Listed below are 17 crystals of space group Pmn2_1 together with their band gaps, as calculated with HSE06 in VASP 6.6.1. Before these calculations, all structures were relaxed with r2SCAN. Only the mean atomic mass is not a calculated quantity here. It is determined by the chemical formula.

\begin{tabular}{lrr}
\hline
crystal & mean atomic mass (u) & band gap (eV) \\
\hline
Ca2Cl3F & 34 & 6.3 \\
LaLu2AlO6 & 61 & 5.2 \\
YTi2AuO6 & 48 & 2.6 \\
FeHO2 & 22 & 2.6 \\
ZnAu2SiS4 & 77 & 2.5 \\
AlInP2 & 51 & 2.3 \\
Al2AsP & 40 & 2.1 \\
YTi2CuO6 & 34 & 2.0 \\
GaAlAs2 & 62 & 1.8 \\
CuAgSb2S4 & 68 & 1.7 \\
AlCuS2 & 39 & 1.3 \\
CuAgSb2O4 & 60 & 1.3 \\
AlBP2 & 25 & 1.3 \\
CuAgSb2Se4 & 91 & 1.2 \\
Al2PN & 25 & 1.1 \\
In6FeOs & 117 & 0.8 \\
B2AsN & 28 & 0.6 \\
\hline
\end{tabular}

No clear connection between the band gap and the mean atomic mass emerges from these data. No simple group trend appears in CuAgSb2O4 1.3 eV, CuAgSb2S4 1.7 eV, CuAgSb2Se4 1.2 eV: as one element moves down its group, the band gap does not change monotonically. The band gap spans a range from 0.6 eV for B2AsN to 6.3 eV for Ca2Cl3F.